The following table gives calculated minimum direct gaps for 8 crystals that contain selenium. The calculations used HSE06@PBE and were carried out in GPAW. The structures used here were first relaxed with r2SCAN. The tabulated values were then calculated on those fixed structures. The mean atomic mass in the table is not a calculated result. It follows directly from the formula.

| crystal | minimum direct gap (eV) | mean atomic mass (u) |
|---|---|---|
| Ca3SeS2 (P-6m2) | 3.8 | 43.9 |
| K3SeF (Pm-3m) | 3.2 | 43.1 |
| CdPbSe2 (P3m1) | 2.2 | 119.4 |
| ZnIn2Se4 (Aem2) | 1.8 | 87.3 |
| CdSe (wurtzite) | 1.4 | 95.7 |
| Mg6Te5Se (Cmmm) | 1.3 | 71.9 |
| Cd4Te3Se (P3m1) | 1.0 | 113.9 |
| Bi3AsTe5Se (Cm) | 0.9 | 141.9 |

In most rows, a higher mean atomic mass is paired with a smaller minimum direct gap. Treat this as a tendency, not a rule. When CdPbSe2 and Mg6Te5Se are compared, the tendency is reversed: CdPbSe2 has the higher mean atomic mass, 119.4 u against 71.9 u, yet its minimum direct gap is larger, 2.2 eV against 1.3 eV. The 3 crystals that contain tellurium have a mean minimum direct gap of 1.1 eV. The others average 2.5 eV. Of the crystals listed, Ca3SeS2 has the largest minimum direct gap (3.8 eV) and Bi3AsTe5Se has the smallest minimum direct gap (0.9 eV).